## Crystals of space group Cm that contain selenium: formation energy and mean nearest-neighbour distance

We calculated formation energy and mean nearest-neighbour distance for 10 crystals of space group Cm that contain selenium with PBE+D3(BJ), running VASP 6.6.1. The values follow.

| crystal | formation energy (eV/atom) | mean nearest-neighbour distance (Å) |
|---|---|---|
| Bi3Sb3Te6SeS2 | -0.26 | 2.975 |
| Sn4Te3Se5 | -0.15 | 2.755 |
| Zr2TeSe3 | -1.22 | 2.712 |
| GaIn5Te3Se3 | -0.37 | 2.654 |
| Sn4SeS7 | -0.51 | 2.590 |
| ZrHf2Se2S4 | -1.57 | 2.561 |
| Pt4Te3Se4S | -0.36 | 2.550 |
| Zn2Ge2Te3Se3 | -0.12 | 2.519 |
| Pt3Se4S2 | -0.40 | 2.461 |
| AlGaInSe2S | -0.63 | 2.429 |

Mean nearest-neighbour distance and formation energy show no clear relation in this table. With mean nearest-neighbour distance 2.561 Å for ZrHf2Se2S4 and 2.550 Å for Pt4Te3Se4S, the two are close, yet their formation energies differ clearly: -1.57 eV/atom against -0.36 eV/atom. At the ends of the formation energy range stand ZrHf2Se2S4, with -1.57 eV/atom, and Zn2Ge2Te3Se3, with -0.12 eV/atom.

These calculations do not show whether all of these crystals can be made, and some exist only on paper.